**Table of calculated longitudinal speed of sound, estimated Vickers hardness and Poisson's ratio for crystals of three elements**

For 10 crystals of three elements, the longitudinal speed of sound, estimated Vickers hardness and Poisson's ratio were calculated with PET-MAD-S 1.6. The calculations were performed with UPET, and the results are collected in the table.

```
crystal,structure,longitudinal speed of sound (km/s),estimated Vickers hardness (GPa),Poisson's ratio
GaIn5Sb6,P3m1,3.58,3.2,0.2950
GaInSb2,Ima2,3.69,3.6,0.2721
In6SbAs5,Pm,3.86,3.5,0.3106
Ga3Sb2As,Imm2,4.24,5.1,0.2406
In3SbP2,C222_1,4.24,4.1,0.2941
Si4GeSn5,R3m,4.38,4.0,0.2930
AlGa2As3,I-4m2,5.01,6.1,0.2453
Ga3AsP2,Imm2,5.41,6.9,0.2369
GeSn5N8,R-3m,6.73,16.1,0.2607
Si3GeC2,P3m1,8.18,12.2,0.2695
```

With 8.18 km/s, Si3GeC2 has the highest longitudinal speed of sound of all crystals in the table, whereas the longitudinal speed of sound of GaIn5Sb6 is lowest, at 3.58 km/s. In general, a higher longitudinal speed of sound is accompanied by a higher estimated Vickers hardness.

This trend is not followed by Si4GeSn5 and Ga3Sb2As. For Si4GeSn5, the longitudinal speed of sound is 4.38 km/s and the estimated Vickers hardness is 4.0 GPa, while for Ga3Sb2As they are 4.24 km/s and 5.1 GPa. Thus the longitudinal speed of sound of Si4GeSn5 is higher, but its estimated Vickers hardness is lower. When the crystals are divided according to whether they contain germanium, the mean longitudinal speed of sound is 6.43 km/s for the 3 that do and 4.29 km/s for those that do not.